### Calculated density, band gap and volume per atom of crystals that contain lead

For 6 crystals that contain lead, the table gives the density, band gap and volume per atom. These are calculated values, obtained with r2SCAN+rVV10 in VASP.

| crystal | density (g/cm³) | band gap (eV) | volume per atom (Å³) |
|---|---|---|---|
| PbSe (rock salt) | 8.2 | 0.57 | 29.0 |
| PbS2 (Pnnm) | 5.5 | 0.69 | 27.5 |
| PbS (rock salt) | 7.6 | 0.59 | 26.3 |
| PbS (Cmcm) | 7.7 | 1.40 | 25.9 |
| PbF2 (fluorite) | 8.0 | 4.88 | 17.0 |
| Mg3PbO4 (Pm) | 5.2 | 1.81 | 13.7 |

In this table, PbF2 has the largest band gap, at 4.88 eV, and PbSe the smallest, at 0.57 eV. Crystals with a larger volume per atom mostly have a smaller band gap, though the trend is not strict. Compare PbS2 and PbS (rock salt). The volume per atom is larger for PbS2 (27.5 Å³ against 26.3 Å³), but the band gap of PbS2 is larger (0.69 eV against 0.59 eV), contrary to the trend.